**Table of band gap, effective electron mass and effective hole mass for crystals of space group Pm that contain sulfur**

This table contains calculated values of the band gap, effective electron mass and effective hole mass for 14 crystals of space group Pm that contain sulfur. The calculations were made with PBE+D3(BJ) in VASP 6.6.1.

| crystal | band gap (eV) | electron mass (mₑ) | hole mass (mₑ) |
|---|---|---|---|
| Bi4Se3SCl4 | 1.7 | 0.3 | 2.719 |
| W2Mo2Te5SeS2 | 0.6 | 0.4 | 1.503 |
| Mo4Te2SeS5 | 0.3 | 0.6 | 0.906 |
| W3MoTe2Se3S3 | 0.4 | 0.6 | 0.881 |
| Bi4S4Br3Cl | 1.9 | 0.4 | 0.827 |
| Bi4SeS3Cl4 | 1.7 | 0.5 | 0.817 |
| ZrHf3Se4S4 | 0.4 | 0.4 | 0.720 |
| Sb8Se5S7 | 0.9 | 0.4 | 0.677 |
| Sb8TeSe5S6 | 0.7 | 0.3 | 0.570 |
| Bi4Sb4TeSe5S6 | 0.5 | 0.2 | 0.460 |
| GaInS2 | 1.0 | 0.2 | 0.331 |
| GaInSeS | 0.7 | 0.1 | 0.243 |
| AlGa3In4Se5S3 | 0.7 | 0.1 | 0.238 |
| Ga8Te2Se5S | 0.6 | 0.1 | 0.201 |

Crystals with a larger effective hole mass tend to have a larger effective electron mass as well. Bi4Se3SCl4 does not follow this tendency. Compared with Bi4SeS3Cl4, it has the larger effective hole mass (2.719 mₑ against 0.817 mₑ), but the smaller effective electron mass (0.3 mₑ against 0.5 mₑ).

Bi4Se3SCl4 has the largest effective hole mass of the table, 2.719 mₑ, and Ga8Te2Se5S the smallest, 0.201 mₑ. Crystals that contain chlorine, 3 in number, have a mean effective hole mass of 1.454 mₑ. For the others the mean is 0.612 mₑ.